# Outward shift of the neighbours and maximum shift of a host atom for a set of point defects in crystals that contain aluminium: calculated values

For 12 point defects in crystals that contain aluminium, the outward shift of the neighbours and maximum shift of a host atom were calculated with MEAM using LAMMPS. The results are collected in the following table.

```
crystal   crystal structure                                                                                 defect  mean outward shift of neighbours (Å)  max. shift of a host atom (Å)
Al4CoNi3              Im-3m                                                    Ni-on-Al antisite, cell of 32 atoms                                 0.107                          0.199
Ti2AlN3                C2/m                                                           Al vacancy, cell of 35 atoms                                 0.058                          0.179
AlN                wurtzite                                                            N vacancy, cell of 47 atoms                                 0.024                          0.031
AlFe3                 Fm-3m                                                    Fe-on-Al antisite, cell of 32 atoms                                -0.007                          0.007
Al                 P6_3/mmc                                             Al vacancy (site 1 of 2), cell of 35 atoms                                -0.023                          0.045
MgAl2                I4/mmm                                                    Al-on-Mg antisite, cell of 27 atoms                                -0.030                          0.042
Al5Ni2                 C2/m                                   Al vacancy (next to 8 Al and 5 Ni), cell of 27 atoms                                -0.031                          0.406
Al3Ni                  Cmmm                                  Al vacancy (next to 10 Al and 2 Ni), cell of 31 atoms                                -0.040                          0.079
Al3Pt2                P-3m1  Al vacancy (11-fold site), −0.8% biaxial strain in the (0001) plane, cell of 29 atoms                                -0.041                          0.187
AlPt                  P2_13                                                           Pt vacancy, cell of 31 atoms                                -0.047                          0.086
Al5Ni                  P2/m                           Ni-on-Al antisite (next to 10 Al and 2 Ni), cell of 36 atoms                                -0.061                          0.149
Al2Pt          antifluorite                                                           Al vacancy, cell of 23 atoms                                -0.188                          0.188
```

The outward shift of the neighbours and the maximum shift of a host atom do not appear to be related in any systematic way here. At the two ends of the range in maximum shift of a host atom are the Fe-on-Al antisite in AlFe3, with 0.007 Å, and the Al vacancy in Al5Ni2, with 0.406 Å. Among the crystals in the table, 4 contain nickel. Their mean maximum shift of a host atom is 0.208 Å, while that of the rest is 0.096 Å.